## Computed band gaps for crystals that contain tin

Below are 7 crystals that contain tin with their band gaps, calculated with revTPSS using VASP. All structures had been relaxed with HSE06 before these calculations. The mean atomic mass is not a calculated result. It follows from the formula.

```
crystal,structure,band gap (eV),mean atomic mass (u)
Si2SnO6,C222,3.688,30.1
CaSnO3,I4/mcm,2.593,41.4
SrSnO3,I4/mcm,2.077,50.9
SnPbO3,I4/mcm,1.943,74.8
ZnSnO3,I4/mcm,0.674,46.4
CdSn5S6,C2/m,0.146,74.9
Ca3SnO,Pm-3m,0.000,51.0
```

The largest band gap belongs to Si2SnO6 (3.688 eV), the smallest band gap to Ca3SnO (0.000 eV). As a rule, a larger band gap comes with a lower mean atomic mass here, with some exceptions. SrSnO3 and ZnSnO3 go against this. SrSnO3 has the larger band gap (2.077 eV against 0.674 eV), yet its mean atomic mass is higher (50.9 u against 46.4 u).